# Computed values for magnesium-doped crystals that contain oxygen: distance to the site's neighbours, substitution energy and change in volume per atom

For 12 magnesium-doped crystals that contain oxygen I ran PET-OMat-S calculations in UPET. The table shows the resulting distance to the site's neighbours, substitution energy and change in volume per atom.

```json
[
  {"crystal": "NaScO2", "crystal structure": "I4_1/amd", "defect": "Mg-doped, cell of 32 atoms", "mean distance to neighbours (Å)": 2.223, "substitution energy (eV)": 3.634, "change in volume (%)": -1.37},
  {"crystal": "SrTiO3", "crystal structure": "I4/mcm", "defect": "Mg-doped, cell of 40 atoms", "mean distance to neighbours (Å)": 2.730, "substitution energy (eV)": 2.700, "change in volume (%)": -1.71},
  {"crystal": "Sr2TaAlO6", "crystal structure": "C2/m", "defect": "Mg-doped, cell of 40 atoms", "mean distance to neighbours (Å)": 2.043, "substitution energy (eV)": 2.219, "change in volume (%)": 1.76},
  {"crystal": "AlGaIn2O6", "crystal structure": "R3", "defect": "Mg-doped, cell of 40 atoms", "mean distance to neighbours (Å)": 2.109, "substitution energy (eV)": 2.047, "change in volume (%)": 1.60},
  {"crystal": "LiTaO3", "crystal structure": "R3c", "defect": "Mg-doped, cell of 40 atoms", "mean distance to neighbours (Å)": 2.112, "substitution energy (eV)": -0.553, "change in volume (%)": -0.24},
  {"crystal": "ScAlGa2O6", "crystal structure": "R3", "defect": "Mg-doped, cell of 40 atoms", "mean distance to neighbours (Å)": 2.097, "substitution energy (eV)": -0.671, "change in volume (%)": 0.43},
  {"crystal": "Zn3GaInO6", "crystal structure": "R3m", "defect": "Mg-doped, cell of 44 atoms", "mean distance to neighbours (Å)": 2.170, "substitution energy (eV)": -1.001, "change in volume (%)": -1.00},
  {"crystal": "YCuO2", "crystal structure": "R-3m", "defect": "Mg-doped, cell of 28 atoms", "mean distance to neighbours (Å)": 1.891, "substitution energy (eV)": -1.507, "change in volume (%)": 0.30},
  {"crystal": "InCuO2", "crystal structure": "R-3m", "defect": "Mg-doped, cell of 28 atoms", "mean distance to neighbours (Å)": 2.147, "substitution energy (eV)": -2.009, "change in volume (%)": -2.35},
  {"crystal": "Zn3Cd2O5", "crystal structure": "R3m", "defect": "Mg-doped, cell of 30 atoms", "mean distance to neighbours (Å)": 2.024, "substitution energy (eV)": -2.376, "change in volume (%)": -0.03},
  {"crystal": "Zn3CdO4", "crystal structure": "Pm", "defect": "Mg-doped, cell of 32 atoms", "mean distance to neighbours (Å)": 2.010, "substitution energy (eV)": -2.404, "change in volume (%)": -0.06},
  {"crystal": "ZnCdO2", "crystal structure": "P-4m2", "defect": "Mg-doped, cell of 32 atoms", "mean distance to neighbours (Å)": 2.008, "substitution energy (eV)": -3.225, "change in volume (%)": -2.06}
]
```

Mg-doped NaScO2 has the highest substitution energy in the table at 3.634 eV, and Mg-doped ZnCdO2 has the lowest substitution energy at -3.225 eV. Crystals with a higher substitution energy mostly have a larger distance to the site's neighbours as well, though not in every case. It doesn't hold for every pair. For Mg-doped Sr2TaAlO6 I get a substitution energy of 2.219 eV and a distance to the site's neighbours of 2.043 Å, for Mg-doped Zn3GaInO6 a substitution energy of -1.001 eV and a distance to the site's neighbours of 2.170 Å, so Mg-doped Sr2TaAlO6 has the higher substitution energy but its distance to the site's neighbours is smaller. The mean substitution energy is -2.668 eV among the 3 crystals that contain cadmium, against 0.540 eV among those that don't.

These are neutral defects. Their energies are for atoms exchanged with the pure elements.